### Results for crystals that contain gold: formation energy and mean nearest-neighbour distance

I used VASP 6.6.1 with PBEsol to calculate the formation energy and mean nearest-neighbour distance for 11 crystals that contain gold. The table gives the values I obtained.

| crystal | formation energy (eV/atom) | mean nearest-neighbour distance (Å) |
|---|---|---|
| Ni2Cu3Au4Sn3 (P3m1) | 0.0014 | 2.5955 |
| In2NiAu (P3m1) | 0.0917 | 2.6416 |
| Sc2Nb2CuAu (Cm) | −0.1290 | 2.7124 |
| AlCd3Au3As (Pmm2) | −0.0962 | 2.7963 |
| Cu4Au3PdSn4 (Amm2) | −0.1712 | 2.6527 |
| In2CuAu (P3m1) | 0.0840 | 2.6980 |
| In4AuPt (R-3m) | −0.3706 | 2.7580 |
| NiAuSn8 (C222) | −0.1504 | 2.7131 |
| CuAu2Sn3 (C2/m) | −0.1664 | 2.7044 |
| Zn6Ni5Au (Pmmm) | −0.2540 | 2.5109 |
| In7Cu2Ag2Au (P2) | −0.0244 | 2.7748 |

For these crystals, knowing the mean nearest-neighbour distance does not tell me much about the formation energy.